Maximum shift of a host atom and defect formation energy of boron interstitials: calculated values

Using VASP and PBE, we determined the maximum shift of a host atom and defect formation energy of 11 boron interstitials. The table summarizes these results.

| crystal | crystal structure | defect | max. shift of a host atom (Å) | defect formation energy (eV) |
|---|---|---|---|---|
| Pd | fcc | B interstitial, cell of 28 atoms | 0.08 | -1.1 |
| IrRu3O8 | C2/m | B interstitial, cell of 25 atoms | 0.35 | -0.9 |
| Hf | hcp | B interstitial, cell of 37 atoms | 0.09 | -0.6 |
| Pt | fcc | B interstitial, cell of 28 atoms | 0.09 | -0.1 |
| Ni | I4/mmm | B interstitial, +1.5% biaxial strain in the (001) plane, cell of 28 atoms | 0.14 | 0.2 |
| IrO2 | P4_2/mnm | B interstitial, cell of 25 atoms | 0.34 | 0.2 |
| Fe | I4/mmm | B interstitial, cell of 33 atoms | 0.18 | 0.5 |
| Al4In | I4/mmm | B interstitial, cell of 26 atoms | 0.25 | 1.0 |
| CsBaSb4 | Pm | B interstitial, cell of 37 atoms | 0.96 | 2.1 |
| Sb | R-3m | B interstitial, cell of 33 atoms | 0.72 | 2.7 |
| HfTiN2 | P-6m2 | B interstitial, cell of 37 atoms | 0.59 | 4.2 |

Across the table, the maximum shift of a host atom and the defect formation energy mostly increased together. Against this tendency, the maximum shift of a host atom of the B interstitial in IrRu3O8 (0.35 Å) exceeded that of the B interstitial in Ni (0.14 Å), while the defect formation energy of the B interstitial in IrRu3O8, at -0.9 eV, was lower than that of the B interstitial in Ni, at 0.2 eV. The calculations placed the B interstitial in CsBaSb4 at the top of the range in maximum shift of a host atom, with 0.96 Å, and the B interstitial in Pd at the bottom, with 0.08 Å.